The following table contains calculated values of volume per atom, minimum direct gap and lattice parameter c for 6 crystals of space group I-42m that contain oxygen. The calculations were carried out in ABINIT 10.8.3 with PBE. It should be kept in mind that slightly too large volumes, and hence slightly too low densities, are usually obtained with PBE.

```
crystal    volume per atom (Å³)  minimum direct gap (eV)    c (Å)
CaTi2PbO6                  12.0                    1.968   7.9211
Zr3HfO8                    11.5                    4.256  10.5448
BaTiAl2O6                  10.9                    1.806   7.3552
TiAl2PbO6                  10.4                    1.489   7.3715
SrTiAl2O6                  10.1                    1.665   7.3373
CaTiAl2O6                   9.7                    1.617   7.2618
```

As a rule, crystals with a larger lattice parameter c are seen to have a larger volume per atom as well, although there are exceptions. An exception to this tendency is formed by Zr3HfO8 and CaTi2PbO6. The lattice parameter c of Zr3HfO8 is larger (10.5448 Å against 7.9211 Å), yet its volume per atom (11.5 Å³) is smaller than that of CaTi2PbO6 (12.0 Å³). For CaTi2PbO6, the volume per atom is largest in the table, at 12.0 Å³. For CaTiAl2O6, it is smallest, at 9.7 Å³. A single element is replaced by the next one down its group in the series CaTiAl2O6 9.7 Å³, SrTiAl2O6 10.1 Å³, BaTiAl2O6 10.9 Å³. At each step, the volume per atom rises.